Maximum zone-centre phonon frequency without LO shift, formation energy and minimum optical phonon frequency of crystals of space group R3m, calculated

The table below lists maximum zone-centre phonon frequency without LO shift, formation energy and minimum optical phonon frequency for 8 crystals of space group R3m. All values were calculated with vdW-DF-C09 in SIESTA.

```
crystal    max. phonon at Γ, no LO shift (cm⁻¹)  formation energy (eV/atom)  min. optical phonon at Γ (cm⁻¹)
LiSbSO                                   355.41                      -1.191                             12.7
LiSbSeO                                  347.64                      -1.037                            -88.8
ZnSiN2                                   991.91                      -0.808                            159.6
Al2PN                                    633.08                      -0.799                            147.2
CoPtSeO                                  617.57                      -0.334                             98.4
GaSbTe2Se                                189.96                      -0.239                             45.5
GaBP2                                    723.15                      -0.165                            121.0
InBSbP                                   678.77                       0.128                             59.5
```

Crystals with a higher maximum zone-centre phonon frequency without LO shift mostly have a higher minimum optical phonon frequency as well. The trend fails for LiSbSO and GaSbTe2Se. Of the two, LiSbSO has the higher maximum zone-centre phonon frequency without LO shift, at 355.41 cm⁻¹ against 189.96 cm⁻¹. Yet its minimum optical phonon frequency of 12.7 cm⁻¹ is lower than the 45.5 cm⁻¹ of GaSbTe2Se. The 4 crystals that contain antimony have a mean minimum optical phonon frequency of 7.2 cm⁻¹. The others average 131.6 cm⁻¹. Where the table shows a negative frequency, the mode is imaginary. The structure is then not stable as it stands.